**Maximum zone-centre phonon frequency without LO shift, band gap and volume per atom across crystals of four elements**

Below are 12 crystals of four elements. The maximum zone-centre phonon frequency without LO shift, band gap and volume per atom in the table come from PBEsol calculations run in GPAW.

| crystal | structure | max. phonon at Γ, no LO shift (cm⁻¹) | band gap (eV) | volume per atom (Å³) |
|---|---|---|---|---|
| RbTl2BiI6 | Fm-3m | 134 | 2.46 | 50.773 |
| ZrSnPb2O6 | P4mm | 763 | 2.27 | 13.971 |
| GaCu2BSe4 | I-4 | 542 | 0.89 | 19.087 |
| CaZnHgTe3 | P3m1 | 219 | 0.46 | 34.507 |
| SiGePbC | P3m1 | 731 | 0.00 | 19.761 |
| Zr3Ti3SiGe2 | P-62m | 438 | 0.00 | 17.480 |
| HfNb2MoC4 | C2/m | 685 | 0.00 | 11.037 |
| SnPb2SeS2 | I4/mmm | 167 | 0.00 | 25.759 |
| GaCoAgAu | P4mm | 229 | 0.00 | 14.529 |
| RbZrFeAs2 | I-4m2 | 279 | 0.00 | 25.293 |
| HfMoCO | P3m1 | 687 | 0.00 | 11.195 |
| ZnPbAsP | P3m1 | 285 | 0.00 | 24.646 |

There is a tendency for the volume per atom to be smaller where the maximum zone-centre phonon frequency without LO shift is higher. The trend breaks for SiGePbC and GaCoAgAu. Although SiGePbC has the higher maximum zone-centre phonon frequency without LO shift of the two (731 cm⁻¹ and 229 cm⁻¹), its volume per atom is larger, at 19.761 Å³ against 14.529 Å³. The same happens with ZrSnPb2O6 and HfNb2MoC4. Although ZrSnPb2O6 has the higher maximum zone-centre phonon frequency without LO shift, 763 cm⁻¹ against 685 cm⁻¹, its volume per atom of 13.971 Å³ is larger than that of HfNb2MoC4, which is 11.037 Å³. The extremes of the maximum zone-centre phonon frequency without LO shift are ZrSnPb2O6 at 763 cm⁻¹ and RbTl2BiI6 at 134 cm⁻¹. The 3 crystals that contain carbon have a mean maximum zone-centre phonon frequency without LO shift of 701 cm⁻¹, against 340 cm⁻¹ for the rest.